### Results for point defects in crystals that contain lutetium: change in volume per atom, distance to the site's neighbours and density of states near the Fermi level

For 8 point defects in crystals that contain lutetium, the change in volume per atom, distance to the site's neighbours and density of states near the Fermi level were calculated in GPAW 26.7.0 at the PBE level and are listed in the table.

\begin{tabular}{lrrrrr}
\hline
crystal & crystal structure & defect & change in volume (\%) & mean distance to neighbours (Å) & DOS within 0.4 eV of the Fermi level (states/eV per atom) \\
\hline
LuBi & rock salt & 25\% Hf & -3.72 & 3.08 & 0.33 \\
LuInCu2 & Heusler & 25\% Ag & 4.63 & 2.92 & 0.35 \\
LuAu & CsCl type & 6.25\% Zr & -0.62 & 2.98 & 0.58 \\
LuYBiAs & R3m & 25\% S & -4.15 & 2.99 & 0.23 \\
LuPtBi & half-Heusler & 25\% Ni & -2.59 & 2.82 & 0.11 \\
LuFe2 & cubic Laves & 25\% Cu & 2.45 & 2.58 & 1.02 \\
LuNi2 & cubic Laves & 25\% Sc & -1.78 & 2.94 & 0.78 \\
LuInAu2 & Heusler & 25\% Al & -1.80 & 2.88 & 0.38 \\
\hline
\end{tabular}

Crystals with a higher density of states near the Fermi level mostly have a larger change in volume per atom as well. Compare LuNi2 with 25% Sc and LuInCu2 with 25% Ag: the density of states near the Fermi level of LuNi2 with 25% Sc is higher (0.78 states/eV per atom against 0.35 states/eV per atom), while its change in volume per atom of -1.78 % is smaller than the 4.63 % of LuInCu2 with 25% Ag. Among the 3 crystals that contain bismuth, the change in volume per atom averages -3.49 %. The other crystals average 0.58 %. The change in volume per atom is largest for LuInCu2 with 25% Ag and smallest for LuYBiAs with 25% S, with values of 4.63 % and -4.15 %.